We calculate the minimum direct gap and mean nearest-neighbour distance of 8 crystals that contain silver with PW91, using GPAW, and collect the results below.

| crystal | minimum direct gap (eV) | mean nearest-neighbour distance (Å) |
|---|---|---|
| K5AgTe3 (P-62m) | 1.216 | 3.1642 |
| K5AgSe3 (P-62m) | 1.139 | 3.0000 |
| K5AgS3 (P-62m) | 1.254 | 2.8966 |
| AgBiS2 (R-3m) | 1.183 | 2.8092 |
| Ag2S (Pn-3m) | 1.534 | 2.3538 |
| Ba2InAgO4 (P4/mmm) | 1.492 | 2.2574 |
| Sr2InAgO4 (P4/mmm) | 1.689 | 2.2079 |
| Ca2InAgO4 (P4/mmm) | 1.788 | 2.1707 |

The mean nearest-neighbour distance ranges from 2.1707 Å for Ca2InAgO4 up to 3.1642 Å for K5AgTe3. The mean nearest-neighbour distance and the minimum direct gap mostly move in opposite directions across the table. K5AgTe3 and K5AgSe3 go the other way. K5AgTe3 has the larger mean nearest-neighbour distance, 3.1642 Å against 3.0000 Å, and still its minimum direct gap is larger, 1.216 eV against 1.139 eV. Replacing one element by the next in its group raises the mean nearest-neighbour distance each time: K5AgS3 2.8966 Å, K5AgSe3 3.0000 Å, K5AgTe3 3.1642 Å.